For this report I calculated the maximum shift of a host atom and outward shift of the neighbours of 9 point defects in crystals that contain selenium with Stillinger-Weber, using LAMMPS 22 Jul 2025, and the results are collected in the table.

\begin{tabular}{lrrrr}
\hline
crystal & crystal structure & defect & max. shift of a host atom (Å) & mean outward shift of neighbours (Å) \\
\hline
Zn2SeS & P3m1 & Zn vacancy (site 6 of 6), cell of 35 atoms & 0.38 & -0.353 \\
ZnSe & zinc blende & Zn vacancy, cell of 31 atoms & 0.37 & -0.366 \\
Zn3TeSeS & P3m1 & Te-on-Se antisite, cell of 24 atoms & 0.15 & 0.115 \\
CdHgTeSe & P3m1 & Hg-on-Se antisite, cell of 36 atoms & 0.12 & 0.099 \\
Cd4TeSeS2 & R3m & Se-on-S antisite (site 2 of 2), cell of 32 atoms & 0.07 & 0.054 \\
Cd2SeS & P-4m2 & S-on-Se antisite, +3\% biaxial strain in the (001) plane, cell of 32 atoms & 0.06 & -0.061 \\
Cd2HgSeS2 & P3m1 & Hg-on-Cd antisite (next to 1 S and 3 Se), cell of 24 atoms & 0.03 & 0.009 \\
Cd2HgSe3 & P3m1 & Cd-on-Hg antisite, cell of 24 atoms & 0.01 & -0.010 \\
CdSe & zinc blende & Se vacancy, cell of 31 atoms & 0.00 & 0.000 \\
\hline
\end{tabular}

The outward shift of the neighbours ranges from -0.366 Å for the Zn vacancy in ZnSe to 0.115 Å for the Te-on-Se antisite in Zn3TeSeS. Comparing the maximum shift of a host atom with the outward shift of the neighbours, I did not see a consistent pattern in these crystals. The mean outward shift of the neighbours is 0.089 Å among the 3 crystals that contain tellurium and -0.130 Å among those that do not.